### Results for crystals of space group P1 that contain sulfur: band gap and volume per atom

Calculations with PBE in the unnamed plane-wave code gave the band gap and volume per atom of 7 crystals of space group P1 that contain sulfur. These values are collected in the table. The column of mean atomic mass is not output of the calculations. It is taken from the formula.

```
crystal       band gap (eV)  volume per atom (Å³)  mean atomic mass (u)
Sn2PbS3                 0.8                  27.1                 90.13
Mg2ZnCd9S6O6            0.5                  19.7                 58.92
Zn4SeS3                 1.7                  21.0                 54.58
CdS5                    0.9                  31.7                 45.45
Al3S4I                  2.4                  32.3                 42.01
Mg4Zn3Be5S12            3.4                  18.5                 30.13
Be3S5                   1.1                  16.7                 23.42
```

The band gap is largest for Mg4Zn3Be5S12 and smallest for Mg2ZnCd9S6O6. The values are 3.4 eV and 0.5 eV. Crystals with a larger band gap mostly have a lower mean atomic mass. Al3S4I and Be3S5 break the tendency. With 2.4 eV, the band gap of Al3S4I is larger than the 1.1 eV of Be3S5. Its mean atomic mass, 42.01 u, is higher than the 23.42 u of Be3S5.